**Table of substitution energy, distance to the site's neighbours and change in volume per atom for sulfur-doped crystals**

The table lists the substitution energy, distance to the site's neighbours and change in volume per atom of 6 sulfur-doped crystals, calculated with MACE-MPA-0 in MACE 0.3.16.

| crystal | crystal structure | defect | substitution energy (eV) | mean distance to neighbours (Å) | change in volume (%) |
|---|---|---|---|---|---|
| Sr2NCl | R-3m | S-doped, cell of 28 atoms | −1.62 | 2.87 | 3.04 |
| Mg3Br4F2 | I4/mmm | S-doped, cell of 36 atoms | 1.58 | 2.42 | −0.35 |
| Nb2CN | Imm2 | S-doped, cell of 32 atoms | 1.07 | 2.40 | 2.41 |
| Li3TaO4 | C2/c | S-doped, cell of 32 atoms | 4.20 | 2.33 | 6.25 |
| Ti2InN | P6_3/mmc | S-doped, cell of 32 atoms | 2.08 | 2.29 | 2.62 |
| Ti3CrN4 | P4/mmm | S-doped, cell of 32 atoms | 2.46 | 2.28 | 3.80 |

Crystals with a higher substitution energy generally have a smaller distance to the site's neighbours, though not without exception. The tendency does not hold for S-doped Mg3Br4F2 and S-doped Nb2CN. Although S-doped Mg3Br4F2 has a higher substitution energy (1.58 eV, against 1.07 eV for S-doped Nb2CN), its distance to the site's neighbours of 2.42 Å is larger than the 2.40 Å of S-doped Nb2CN. The highest substitution energy here belongs to S-doped Li3TaO4 (4.20 eV), and the lowest to S-doped Sr2NCl (−1.62 eV).